For 10 crystals that contain carbon, the table gives the formation energy and density of states near the Fermi level that PBE calculations in GPAW yield. We take the mean atomic mass from the chemical formula. No calculation is needed for it.

| crystal | formation energy (eV/atom) | mean atomic mass (u) | DOS within 0.2 eV of the Fermi level (states/eV per atom) |
|---|---|---|---|
| Ti3VCN (Imm2) | -0.90 | 36.76 | 0.53 |
| RuPC (Pmm2) | 0.54 | 48.02 | 0.45 |
| Ti4ZnPbC2 (P-6m2) | -0.59 | 61.01 | 0.49 |
| Ti2Ta2NbC5 (Imm2) | -0.78 | 61.06 | 0.33 |
| Ta2Nb2MoC5 (Imm2) | -0.50 | 70.37 | 0.43 |
| ZrWC2 (P-6m2) | -0.45 | 74.77 | 0.17 |
| HfNbSiC (P4/mmm) | -0.11 | 77.87 | 0.45 |
| TaSbC2 (P3m1) | 0.57 | 81.68 | 0.44 |
| Hf4CN3 (Pmmm) | -1.55 | 96.00 | 0.29 |
| Ta2SeC (P-6m2) | -0.42 | 113.22 | 0.19 |

- The lowest density of states near the Fermi level belongs to ZrWC2 (0.17 states/eV per atom), the highest density of states near the Fermi level to Ti3VCN (0.53 states/eV per atom).
- Crystals with a higher mean atomic mass mostly have a lower density of states near the Fermi level.
- HfNbSiC runs against this tendency: its mean atomic mass is higher than that of Ti2Ta2NbC5 (77.87 u against 61.06 u), yet its density of states near the Fermi level is higher (0.45 states/eV per atom against 0.33 states/eV per atom).
- Compare TaSbC2 with ZrWC2 as well. Here the higher mean atomic mass belongs to TaSbC2 (81.68 u, while ZrWC2 has 74.77 u), and still TaSbC2 shows a higher density of states near the Fermi level, namely 0.44 states/eV per atom against 0.17 states/eV per atom.
- Compare Ti4ZnPbC2 and Ti2Ta2NbC5: the mean atomic mass is 61.01 u and 61.06 u, nearly equal, while the density of states near the Fermi level is 0.49 states/eV per atom and 0.33 states/eV per atom.